For 8 nickel-doped crystals, the distance to the site's neighbours and change in volume per atom were calculated with PET-OMat-S using UPET 0.3.1, and the results are collected in the table below.

| crystal | crystal structure | defect | mean distance to neighbours (Å) | change in volume (%) |
|---|---|---|---|---|
| CoPtO2 | R-3m | Ni-doped, cell of 28 atoms | 1.995 | 1.23 |
| Al5FeCu4 | P4/mmm | Ni-doped, cell of 40 atoms | 2.486 | 0.21 |
| Fe3Ge | Cu3Au type | Ni-doped, cell of 32 atoms | 2.565 | -0.21 |
| MgAuPd6 | P4/mmm | Ni-doped, cell of 32 atoms | 2.787 | -0.72 |
| AlPd | P2_13 | Ni-doped, cell of 32 atoms | 2.763 | -0.94 |
| Cr3Rh | Pm-3n | Ni-doped, cell of 32 atoms | 2.525 | -1.07 |
| Al2Ga3In2As7 | Cm | Ni-doped, cell of 28 atoms | 2.355 | -1.61 |
| CuAgO | Cmme | Ni-doped, cell of 24 atoms | 1.874 | -2.04 |

Ni-doped MgAuPd6 tops the table for distance to the site's neighbours with 2.787 Å, while Ni-doped CuAgO comes last with 1.874 Å. There is no obvious connection between the distance to the site's neighbours and the change in volume per atom of these crystals.